### Effective electron mass and band gap across crystals of space group Pm that contain nitrogen

What follows is a table of 8 crystals of space group Pm that contain nitrogen. The effective electron mass and band gap in it were calculated at the LDA level with Quantum ESPRESSO. Unlike the other columns, the mean atomic mass is simply worked out from the formula.

| crystal | mean atomic mass (u) | electron mass (mₑ) | band gap (eV) |
|---|---|---|---|
| Hf3GeSn4N8 | 74.7 | 0.45 | 1.29 |
| HfGe3Sn4N8 | 61.5 | 0.45 | 0.92 |
| GeSn5N8 | 55.6 | 0.13 | 0.43 |
| Si2Ge3SnN8 | 36.1 | 0.34 | 2.43 |
| SiGe5N8 | 35.9 | 0.31 | 2.61 |
| HfSi4GeN8 | 34.0 | 0.85 | 2.87 |
| Ge2SiN4 | 32.8 | 0.35 | 3.15 |
| Si5GeN8 | 23.2 | 0.50 | 4.07 |

The largest band gap in the table belongs to Si5GeN8 (4.07 eV). The smallest belongs to GeSn5N8 (0.43 eV). Looking down the columns, crystals with a higher mean atomic mass usually show a smaller band gap. Compare Hf3GeSn4N8 with GeSn5N8. Although Hf3GeSn4N8 has the higher mean atomic mass, 74.7 u against 55.6 u, its band gap of 1.29 eV is larger than that of GeSn5N8, 0.43 eV.

Not every crystal in this list can necessarily be made. Calculations of this kind cannot show that, and some of the entries exist only on paper.